We now look at 14 crystals of space group P2_1/m. Their formation energy and effective electron mass, as given below, come from PBEsol calculations carried out in VASP.

| crystal | formation energy (eV/atom) | electron mass (mₑ) |
|---|---|---|
| Li2CO3 | -1.9364 | 1.62 |
| BaZrAl2O6 | -2.9386 | 0.66 |
| Na2SiSnCO7 | -2.0470 | 0.59 |
| Ba2BrClF2 | -3.2817 | 0.53 |
| Hf2GeN4 | -1.1105 | 0.44 |
| MgGe3O4 | -1.5084 | 0.44 |
| K4SiSnO6 | -1.9698 | 0.44 |
| AlBiS3 | -0.7206 | 0.42 |
| GaBiS3 | -0.4966 | 0.40 |
| AgBi2S3Cl | -0.4568 | 0.32 |
| AgBi2S3Br | -0.4193 | 0.30 |
| GeSnO4 | -1.6651 | 0.23 |
| CdPb3Te2Se2 | -0.4156 | 0.15 |
| YInN2 | -0.8685 | 0.13 |

Crystals with a higher formation energy mostly have a smaller effective electron mass, although this is a tendency rather than a strict rule. An exception appears with AlBiS3 and GeSnO4. The effective electron mass of AlBiS3 is larger (0.42 mₑ, against 0.23 mₑ for GeSnO4), even though AlBiS3 has the higher formation energy (-0.7206 eV/atom, against -1.6651 eV/atom).

We should keep in mind that these results do not show whether each crystal can be made. Some are known only from calculations.